## Calculated transverse speed of sound, elastic constant C12 and elastic constant C44 of crystals that contain lutetium

Calculated values of transverse speed of sound, elastic constant C12 and elastic constant C44 are given below for 8 crystals that contain lutetium. All were obtained with PET-OMat-S+D3(BJ) in UPET.

| crystal | structure | transverse speed of sound (km/s) | C12 (GPa) | C44 (GPa) |
|---|---|---|---|---|
| Lu2HgS4 | spinel | 1.9 | 62 | 38.40 |
| Lu2CdS4 | spinel | 2.0 | 63 | 34.44 |
| LuVS4 | I4_1/amd | 2.3 | 24 | 24.57 |
| Lu2ZnS4 | spinel | 2.3 | 60 | 38.27 |
| LuNiBi | half-Heusler | 2.3 | 43 | 55.37 |
| LuNiSb | half-Heusler | 2.7 | 48 | 64.15 |
| LuHO2 | Pa-3 | 2.7 | 126 | 72.94 |
| LuNiP | half-Heusler | 2.9 | 81 | 66.44 |

Values of the elastic constant C44 range from 24.57 GPa for LuVS4 to 72.94 GPa for LuHO2. A general tendency is seen: as the elastic constant C44 becomes higher, the transverse speed of sound mostly becomes higher too. One departure from this is found for Lu2HgS4 compared with LuVS4. The elastic constant C44 is higher for Lu2HgS4 (38.40 GPa against 24.57 GPa), but the transverse speed of sound is lower (1.9 km/s against 2.3 km/s). The series Lu2ZnS4 38.27 GPa, Lu2CdS4 34.44 GPa, Lu2HgS4 38.40 GPa, in which one element is exchanged down its group, shows the elastic constant C44 rising at some steps and falling at others.